## Results for crystals of space group R-3m that contain antimony: band gaps

The following table covers 10 crystals of space group R-3m that contain antimony. It shows their calculated band gaps, obtained with r2SCAN in GPAW. A different method, PBEsol, was used to relax the structures first. Keep in mind that the mean atomic mass is fixed by the formula. It is not an outcome of the calculations.

```
crystal     band gap (eV)  mean atomic mass (u)
B6Sb                  2.3                 26.66
Li2Co3SbO8            1.6                 31.46
NaSbTe2               1.0                 99.99
LiSbTe2               0.9                 95.97
Na5CuSb2              0.7                 52.75
Sb                    0.0                121.76
Ga2SbCl               0.0                 74.16
CuSbTe2               0.0                110.13
AgSbTe2               0.0                121.21
Ga2SbBr               0.0                 85.28
```

On the whole, a larger band gap goes with a lower mean atomic mass in this table. A few crystals may not follow this. The tendency does not hold everywhere. Take NaSbTe2 and Ga2SbCl. The band gap of NaSbTe2 is 1.0 eV and that of Ga2SbCl is 0.0 eV, so NaSbTe2 has the larger band gap. Even so, the mean atomic mass of NaSbTe2 is higher than that of Ga2SbCl, 99.99 u compared with 74.16 u.